### Worked example: minimum direct gap, ionisation energy and electron affinity of sheets that contain indium

The table below lists the minimum direct gap, ionisation energy and electron affinity of 8 sheets that contain indium, all calculated with LDA in VASP. Before these calculations, the structures were relaxed with a different method, PBE+D3(BJ).

| crystal | form | minimum direct gap (eV) | ionisation energy (eV) | electron affinity (eV) |
|---|---|---|---|---|
| InBrO | 2 layers | 2.086 | 7.335 | 5.3 |
| GaInSe2 | 4 layers | 0.610 | 5.683 | 5.1 |
| GaInSeS | 4 layers | 0.746 | 5.792 | 5.1 |
| InS | parallel, S over S | 1.430 | 6.375 | 5.0 |
| In2NCl | single layer | 0.962 | 5.869 | 4.9 |
| GaInS2 | 2 layers | 1.461 | 6.116 | 4.7 |
| InSe | single layer | 1.610 | 6.222 | 4.7 |
| GaInTeSe | single layer | 1.179 | 5.676 | 4.5 |

As a rule, the minimum direct gap and the ionisation energy rise together here, although the rule need not hold for every pair. A case that runs against it is GaInTeSe, whose minimum direct gap of 1.179 eV exceeds the 0.746 eV of GaInSeS, while its ionisation energy of 5.676 eV is lower than the value for GaInSeS, 5.792 eV.

A mean minimum direct gap of 0.999 eV is found for the 4 crystals that contain gallium, and one of 1.522 eV for the rest. Looking down the minimum direct gap column, the largest value belongs to InBrO (2.086 eV) and the smallest to GaInSe2 (0.610 eV).